The table below lists the band gap, minimum optical phonon frequency, maximum zone-centre phonon frequency without LO shift and formation energy of 7 crystals that contain sulfur. I calculate all values with LDA in SIESTA.

| crystal | band gap (eV) | min. optical phonon at Γ (cm⁻¹) | max. phonon at Γ, no LO shift (cm⁻¹) | formation energy (eV/atom) |
|---|---|---|---|---|
| Ge2SnS3 (P4/mmm) | 0.000 | -103.1 | 250.66 | -0.52 |
| TaVS5 (I4mm) | 0.000 | -61.5 | 538.99 | -0.55 |
| Sc2SeS2 (P-3m1) | 0.948 | -39.0 | 380.58 | -1.64 |
| CdHgTeS (P3m1) | 0.000 | 22.2 | 273.99 | -0.30 |
| Pb2SeS (P4/nmm) | 0.199 | 29.6 | 190.23 | -0.64 |
| ZnHgS2 (R3m) | 0.454 | 33.2 | 343.11 | -0.58 |
| AlGaS3 (R32) | 1.244 | 100.1 | 412.83 | -1.09 |

On the whole, the band gap falls as the formation energy rises: where the formation energy is higher, the band gap tends to be smaller. Compare ZnHgS2 with Pb2SeS. The formation energy is -0.58 eV/atom for ZnHgS2 and -0.64 eV/atom for Pb2SeS. The band gap is 0.454 eV and 0.199 eV. So ZnHgS2 has the higher formation energy and yet the larger band gap. Some frequencies in the table carry a minus sign. These are imaginary frequencies, and they show that the structure is not stable in this form.